Table: volume per atom, shortest interatomic distance and minimum direct gap, crystals with the rock-salt structure

Calculated volume per atom, shortest interatomic distance and minimum direct gap for 8 crystals with the rock-salt structure (r2SCAN, the unnamed code). Mean atomic masses were taken from the formulae and are not outputs of the runs.

```
crystal  volume per atom (Å³)  shortest distance (Å)  minimum direct gap (eV)  mean atomic mass (u)
LiCl                    16.70                   2.56                     7.29                    21
CaO                     13.78                   2.40                     4.57                    28
KCl                     31.15                   3.15                     5.82                    37
SrO                     17.17                   2.58                     3.88                    52
KBr                     36.07                   3.30                     5.07                    60
LiI                     27.25                   3.01                     5.13                    67
PbS                     26.65                   2.99                     0.69                   120
PbSe                    29.48                   3.09                     0.67                   143
```

The largest shortest interatomic distance in the table is that of KBr (3.30 Å), the smallest that of CaO (2.40 Å). The order by shortest interatomic distance and the order by volume per atom are identical for every entry.